What follows are the calculated density of states near the Fermi level and work function of 16 sheets that contain tellurium. The method was r2SCAN+rVV10, and the program was VASP. The atomic positions and cells come from an earlier relaxation with PBE+D3(BJ).

```
crystal             form  DOS within 0.2 eV of the Fermi level (states/eV per atom)  work function (eV)
GaSbTeSe2   single layer                                                      0.280               5.422
ZrSnTe4         2 layers                                                      0.275               5.388
In2Te3          2 layers                                                      0.287               5.382
NbWTe4      single layer                                                      0.575               5.067
HfTiTe2Se2      2 layers                                                      0.231               5.064
TiTe2           4 layers                                                      0.411               4.959
HfTeSe      single layer                                                      0.117               4.882
HfTeS2          2 layers                                                      0.105               4.759
TiTaTe2S2   single layer                                                      0.559               4.753
MoTeSe          2 layers                                                      0.251               4.732
Hf4Te4SeS3  single layer                                                      0.130               4.726
HfTaTe2S2   single layer                                                      0.510               4.720
GaTlTeSe        2 layers                                                      0.064               4.625
MoTe2           2 layers                                                      0.263               4.603
TaTe2           2 layers                                                      0.575               4.561
WTe2            2 layers                                                      0.156               4.548
```

On average, the density of states near the Fermi level is 0.548 states/eV per atom for the 3 crystals that contain tantalum. For the rest, it is 0.242 states/eV per atom. The density of states near the Fermi level and the work function do not follow each other in any obvious way.